The following table summarizes the change in volume per atom, distance to the site's neighbours and substitution energy calculated for 12 point defects in crystals that contain sulfur, where every calculation used PBE+D3(BJ) in GPAW 26.7.0.

| crystal | crystal structure | defect | change in volume (%) | mean distance to neighbours (Å) | substitution energy (eV) |
|---|---|---|---|---|---|
| TaVS4 | P-6m2 | Cr-doped, cell of 24 atoms | −2.085 | 2.36 | 1.1 |
| Mo4TeSeS6 | P3m1 | P-doped, cell of 36 atoms | −0.642 | 2.43 | 1.6 |
| PtSn2S6 | P-3m1 | As-doped, cell of 36 atoms | −0.703 | 2.48 | 0.9 |
| WMoTeS3 | P3m1 | V-doped, cell of 24 atoms | −0.459 | 2.50 | 0.1 |
| ReMoTeS3 | P3m1 | Se-doped, cell of 24 atoms | −0.456 | 2.56 | −0.7 |
| NbWTeS3 | P3m1 | Se-doped, cell of 24 atoms | 1.650 | 2.57 | 0.6 |
| Hf2Se3S | P-3m1 | As-doped, cell of 36 atoms | −0.812 | 2.65 | 2.6 |
| Mo2SeS3 | P-3m1 | Te-doped, cell of 36 atoms | 0.970 | 2.69 | 0.8 |
| NbSeS | P-6m2 | Bi-doped, cell of 24 atoms | 4.324 | 2.71 | 4.0 |
| Ga3InS4 | P3m1 | Cl-doped, cell of 32 atoms | 0.395 | 2.74 | 0.5 |
| Mo4Se3S5 | P3m1 | Bi-doped, cell of 36 atoms | 1.202 | 2.88 | 5.3 |
| Mo4TeSe3S4 | P3m1 | Bi-doped, cell of 36 atoms | 2.805 | 2.91 | 4.5 |

The distance to the site's neighbours is largest for Bi-doped Mo4TeSe3S4 (2.91 Å) and smallest for Cr-doped TaVS4 (2.36 Å). Across the table, the change in volume per atom generally follows the distance to the site's neighbours: where the distance to the site's neighbours is larger, the change in volume per atom is usually larger too. Not all pairs follow the trend. For As-doped Hf2Se3S, the distance to the site's neighbours is larger than for V-doped WMoTeS3 (2.65 Å against 2.50 Å), while the change in volume per atom of As-doped Hf2Se3S (−0.812 %) is smaller than that of V-doped WMoTeS3 (−0.459 %). Another case of this kind is Cl-doped Ga3InS4, whose distance to the site's neighbours of 2.74 Å exceeds the 2.57 Å of Se-doped NbWTeS3, yet whose change in volume per atom of 0.395 % is smaller than the corresponding 1.650 %. With distances to the site's neighbours of 2.69 Å and 2.71 Å, Te-doped Mo2SeS3 and Bi-doped NbSeS are nearly alike in this respect, whereas their changes in volume per atom, 0.970 % and 4.324 %, are clearly not. A mean distance to the site's neighbours of 2.71 Å is found for the 6 crystals that contain selenium, against 2.54 Å for the remaining crystals. Defect energies are for neutral defects and for atoms exchanged with the pure elements.